## Crystals of three elements, Young's modulus and Grüneisen parameter

Calculated Young's modulus and Grüneisen parameter of 6 crystals of three elements are given below. Method: PET-OMAD-S. Program: UPET 0.3.1.

```json
[
  {"crystal": "Cd4SeS3 (Cm)", "Young's modulus (GPa)": 44.1, "Grüneisen parameter at 300 K": 0.346},
  {"crystal": "KMgF3 (cubic perovskite)", "Young's modulus (GPa)": 113.7, "Grüneisen parameter at 300 K": 1.432},
  {"crystal": "NaNbO3 (R-3)", "Young's modulus (GPa)": 99.0, "Grüneisen parameter at 300 K": 1.183},
  {"crystal": "ZnBe2Cu3 (P-3m1)", "Young's modulus (GPa)": 142.7, "Grüneisen parameter at 300 K": 1.836},
  {"crystal": "Mg8GeSn3 (Pm-3m)", "Young's modulus (GPa)": 62.2, "Grüneisen parameter at 300 K": 1.219},
  {"crystal": "TaSiGe (P4/nmm)", "Young's modulus (GPa)": 229.5, "Grüneisen parameter at 300 K": 1.655}
]
```

Grüneisen parameter ranges from 0.346 for Cd4SeS3 to 1.836 for ZnBe2Cu3. The table shows a tendency toward a larger Grüneisen parameter in crystals with a higher Young's modulus. The tendency does not hold for NaNbO3 and Mg8GeSn3. Although the Young's modulus of NaNbO3 (99.0 GPa) is higher than that of Mg8GeSn3 (62.2 GPa), its Grüneisen parameter (1.183) is smaller than that of Mg8GeSn3 (1.219).